**Calculated distance to the site's neighbours, gap between filled and empty levels and maximum atomic spin moment of silicon-doped crystals**

This page gathers distance to the site's neighbours, gap between filled and empty levels and maximum atomic spin moment for 9 silicon-doped crystals. None of these numbers are measured. They come from r2SCAN+rVV10 calculations run in the unnamed code.

| crystal | crystal structure | defect | mean distance to neighbours (Å) | gap between filled and empty levels (eV) | max. spin moment of an atom (μB) |
|---|---|---|---|---|---|
| K2Al2Sb2O7 | P-3m1 | Si-doped, cell of 26 atoms | 1.6487 | 2.1 | 0.09 |
| BN | P-6m2 | Si-doped, cell of 48 atoms | 1.9212 | 1.2 | 0.13 |
| BaO2 | I4/mmm | Si-doped, cell of 24 atoms | 1.6526 | 0.8 | 0.18 |
| CdGeP2 | I-42d | Si-doped, cell of 32 atoms | 2.4814 | 0.1 | 0.24 |
| LiNbO3 | R3c | Si-doped, cell of 40 atoms | 1.8102 | 0.1 | 0.27 |
| AlBO3 | R-3c | Si-doped, cell of 40 atoms | 1.9865 | 0.9 | 0.29 |
| PdN2O6 | P2_1/c | Si-doped, cell of 36 atoms | 1.5807 | 0.6 | 0.46 |
| HfS3 | P2_1/m | Si-doped, cell of 32 atoms | 2.7796 | 0.4 | 0.62 |
| MgTe | wurtzite | Si-doped, cell of 36 atoms | 2.7114 | 0.0 | 0.75 |

- If you compare pairs of crystals, the one with the larger maximum atomic spin moment mostly has the smaller gap between filled and empty levels.
- The tendency does not hold for Si-doped PdN2O6 and Si-doped CdGeP2. The maximum atomic spin moment of Si-doped PdN2O6 is 0.46 μB and that of Si-doped CdGeP2 is 0.24 μB, but the gap between filled and empty levels of Si-doped PdN2O6 (0.6 eV) is larger than that of Si-doped CdGeP2 (0.1 eV).
- The maximum atomic spin moment ranges from 0.09 μB for Si-doped K2Al2Sb2O7 up to 0.75 μB for Si-doped MgTe.